### Calculated values of mean nearest-neighbour distance and in-plane Young's modulus for single layers

For 7 single layers, the mean nearest-neighbour distance and in-plane Young's modulus were calculated with MACE-MPA-0 using MACE. The results are tabulated below.

```
crystal    mean nearest-neighbour distance (Å)  in-plane Young's modulus (N/m)
ZnIn2O4                                 2.0627                          132.67
GePbSe2S2                               2.5960                           35.97
SbAsTeSe2                               2.8030                           34.41
WTe2                                    2.7388                           98.35
TaTe2                                   2.8102                           50.43
ZrSnS4                                  2.5872                           64.78
WMoSe4                                  2.5551                          118.95
```

In general, the in-plane Young's modulus was lower where the mean nearest-neighbour distance was larger. WTe2 (mean nearest-neighbour distance 2.7388 Å, in-plane Young's modulus 98.35 N/m) and GePbSe2S2 (mean nearest-neighbour distance 2.5960 Å, in-plane Young's modulus 35.97 N/m) did not fit: the crystal with the larger mean nearest-neighbour distance had the higher in-plane Young's modulus.